The numbers below are calculated, not measured. They give work function and density of states near the Fermi level for 13 films with (11-20) faces, from PBE runs in GPAW. The structures were relaxed with LDA before these calculations.

```
crystal         crystal structure                    film  work function (eV)  DOS within 0.2 eV of the Fermi level (states/eV per atom)
AuPd(11-20)                  R-3m                   8.4 Å                 5.0                                                      0.945
Zr2NbB6(11-20)                  –  9 Å, Nb at the surface                 4.8                                                      0.290
GaInTe2(11-20)               R-3m                   8.3 Å                 4.5                                                      0.353
Zr2TiB6(11-20)                  –  9 Å, Ti at the surface                 4.5                                                      0.470
TaNb2N3(11-20)                  –  9 Å, Ta at the surface                 4.5                                                      0.547
SiSn2C(11-20)                 R3m                   7.7 Å                 4.3                                                      0.328
Ag2F(11-20)             CdI2 type                   7.2 Å                 4.3                                                      0.139
Zr2HfB6(11-20)                  –  9 Å, Hf at the surface                 4.3                                                      0.458
NbN(11-20)                      –  9 Å, Nb at the surface                 4.1                                                      0.556
TaNbC2(11-20)               P-6m2                   3.7 Å                 3.9                                                      0.292
ZrB2(11-20)                     –  9 Å, Zr at the surface                 3.9                                                      0.425
TiS(11-20)                WC type                   8.0 Å                 3.6                                                      0.903
PtBi(11-20)             NiAs type                   4.3 Å                 3.4                                                      0.467
```

For work function, AuPd(11-20) is at the top with 5.0 eV. PtBi(11-20) is at the bottom with 3.4 eV. I see no clear link between work function and density of states near the Fermi level in this table.